# Crystals that contain palladium and their degree of spin polarisation near the Fermi level, Fermi velocity, net spin moment per atom and density of states near the Fermi level

The table lists 14 crystals that contain palladium. For each one it gives the degree of spin polarisation near the Fermi level, Fermi velocity, net spin moment per atom and density of states near the Fermi level. All values were calculated with LDA in FLEUR. Before these calculations, the structures were relaxed with a different method, PBEsol.

| crystal | structure | degree of spin polarisation (%) | mean Fermi velocity (×10⁵ m/s) | net moment per atom (μB) | DOS within 0.2 eV of the Fermi level (states/eV per atom) |
|---|---|---|---|---|---|
| BaMnPd2 | P4/mmm | 5.8 | 4.308 | 1.11 | 0.523 |
| FePd3 | Pmmm | 35.5 | 3.471 | 0.98 | 0.859 |
| FePd | R-3m | 65.5 | 3.837 | 1.56 | 0.860 |
| FePd3 | Cu3Au type | 46.5 | 2.782 | 1.03 | 1.011 |
| MnFeCoPd | Pmmm | 53.1 | 2.759 | 2.10 | 1.046 |
| CoPd | WC type | 73.3 | 3.227 | 1.09 | 1.056 |
| CoNiPd2 | P3m1 | 66.1 | 2.786 | 0.78 | 1.271 |
| FePdPt2 | P4/mmm | 41.2 | 2.784 | 1.02 | 1.274 |
| MnFePd | P3m1 | 4.2 | 2.239 | 2.03 | 1.310 |
| MnNiPd2 | Pmm2 | 25.5 | 2.184 | 1.00 | 1.351 |
| NiAuPd2 | P3m1 | 58.5 | 2.209 | 0.27 | 1.522 |
| FePd | CsCl type | 85.3 | 2.658 | 1.65 | 1.568 |
| CoPd | CsCl type | 83.6 | 2.358 | 1.09 | 1.696 |
| Ni2Pd | P-3m1 | 75.0 | 2.521 | 0.54 | 1.733 |

As a rule, a higher Fermi velocity comes with a lower density of states near the Fermi level. There may be exceptions. Not all crystals follow it. Ni2Pd has a higher Fermi velocity than MnNiPd2, 2.521 ×10⁵ m/s versus 2.184 ×10⁵ m/s. Its density of states near the Fermi level, however, is higher: 1.733 states/eV per atom versus 1.351 states/eV per atom. The Fermi velocity is highest for BaMnPd2 (4.308 ×10⁵ m/s) and lowest for MnNiPd2 (2.184 ×10⁵ m/s).